This section reports the work function and density of states near the Fermi level of 7 films with (001) faces. The values were computed at the r2SCAN+D3(BJ) level using GPAW 26.7.0. Structural relaxation preceded these calculations and was done with PBEsol.

| crystal | crystal structure | film | work function (eV) | DOS within 0.2 eV of the Fermi level (states/eV per atom) |
|---|---|---|---|---|
| Cu(001) | – | 7 Å, Cu at the surface | 4.57 | 0.348 |
| AlCu(001) | – | 7 Å, Al at the surface | 4.50 | 0.464 |
| Al2Cu(001) | Immm | 8.3 Å | 4.17 | 0.259 |
| GaIn2(001) | I4/mmm | 18.9 Å | 4.16 | 0.381 |
| CuSn(001) | – | 7 Å, Sn at the surface | 3.81 | 0.276 |
| CaBi2(001) | Cmcm | 4.5 Å | 3.76 | 0.795 |
| Li9Al4(001) | C2/m | 5.2 Å | 2.84 | 0.292 |

The work function ranges from 2.84 eV for Li9Al4(001) to 4.57 eV for Cu(001). There is no discernible relation between the work function and the density of states near the Fermi level in these data. The work function hardly separates CuSn(001) (3.81 eV) from CaBi2(001) (3.76 eV). The density of states near the Fermi level does, with 0.276 states/eV per atom against 0.795 states/eV per atom.